### Density and formation energy of crystals of space group R-3

Table below has 10 crystals of space group R-3. Columns: density and formation energy. All values calculated with MACE-MPA-0 in MACE 0.3.16.

```
crystal      density (g/cm³)  formation energy (eV/atom)
RbSn2As3O12            4.413                      −1.607
Pd2Te3                 7.947                      −0.364
LaIrPb2O6              9.012                      −1.707
Ni5CuSe6               7.241                      −0.216
NaSbO3                 4.791                      −1.802
Zn2SiSnO6              5.816                      −1.883
NaTaO3                 6.241                      −2.799
AlRuBi2O6              8.838                      −1.611
SiPbB2O6               5.522                      −2.394
ScInBi2O6              7.481                      −1.998
```

No clear link between density and formation energy in this table. LaIrPb2O6 has the highest density in the table, 9.012 g/cm³. RbSn2As3O12 has the lowest, 4.413 g/cm³.

These calculations do not show whether all of these crystals can be made. Some exist only on paper.